Data: change in volume per atom and gap between filled and empty levels of 8 indium-doped crystals that contain phosphorus, each value calculated in VASP with PBEsol.

```
crystal	crystal structure	defect	change in volume (%)	gap between filled and empty levels (eV)
MgCdSn2P4	I-4	In-doped, cell of 32 atoms	1.018	0.000
CdP2	I4_122	In-doped, cell of 24 atoms	1.130	0.000
AlP	zinc blende	In-doped, cell of 32 atoms	1.295	1.464
Al2Ga4As5P	P3m1	In-doped, cell of 36 atoms	1.257	0.662
AlGa3P4	Pmm2	In-doped, cell of 32 atoms	1.490	1.476
AlGa5P6	P3m1	In-doped, cell of 36 atoms	1.343	1.313
Ga7As3P4	R3	In-doped, cell of 28 atoms	1.670	1.073
Ga3As2P	P6_3mc	In-doped, cell of 36 atoms	1.268	0.637
```

- In most cases, a crystal whose change in volume per atom is larger also has a larger gap between filled and empty levels.
- Compare In-doped Ga7As3P4 with In-doped AlP: the change in volume per atom is 1.670 % and 1.295 %, so In-doped Ga7As3P4 has the larger change in volume per atom. The gap between filled and empty levels of In-doped Ga7As3P4 (1.073 eV) is nevertheless smaller than that of In-doped AlP (1.464 eV).
- Of the crystals in the table, 4 contain aluminium. Their mean gap between filled and empty levels is 1.229 eV, against 0.427 eV for the remaining ones.